Calculations with PBE+D3(BJ) in GPAW 26.7.0 supplied the bulk modulus, formation energy, lattice parameter a and elastic constant C11 shown here for 11 crystals of space group P-3m1 that contain sulfur.

```
crystal,bulk modulus (GPa),formation energy (eV/atom),a (Å),C11 (GPa)
PtSeS,65.3,-0.3970,3.676,206.14
PtSn2S6,42.6,-0.5143,3.632,152.02
HfTiS4,42.9,-1.5398,3.499,147.77
ZrHfS4,40.3,-1.6968,3.619,142.50
TiSnS4,41.6,-0.9545,3.530,140.66
HfSnS4,38.2,-1.1284,3.634,137.25
ZrSnS4,38.8,-1.1236,3.646,134.20
GeSeS,39.7,-0.2573,3.499,124.09
GaInS2,32.6,-0.6438,3.728,88.92
GaInSeS,30.9,-0.5536,3.802,80.44
In2SeS,29.8,-0.5416,3.945,69.14
```

At 206.14 GPa, the elastic constant C11 of PtSeS is the highest listed. In2SeS sits at the other end with 69.14 GPa. Bulk modulus and elastic constant C11 tend to rise together here: where the bulk modulus is higher, the elastic constant C11 is usually higher too. Consider GeSeS and HfSnS4. Although the bulk modulus of GeSeS is higher (39.7 GPa against 38.2 GPa), its elastic constant C11 is lower: 124.09 GPa against 137.25 GPa. The 3 crystals that contain indium have a mean elastic constant C11 of 79.50 GPa, the others one of 148.08 GPa. For TiSnS4 140.66 GPa, ZrSnS4 134.20 GPa, HfSnS4 137.25 GPa, where one element moves down its group, the elastic constant C11 does not move consistently one way.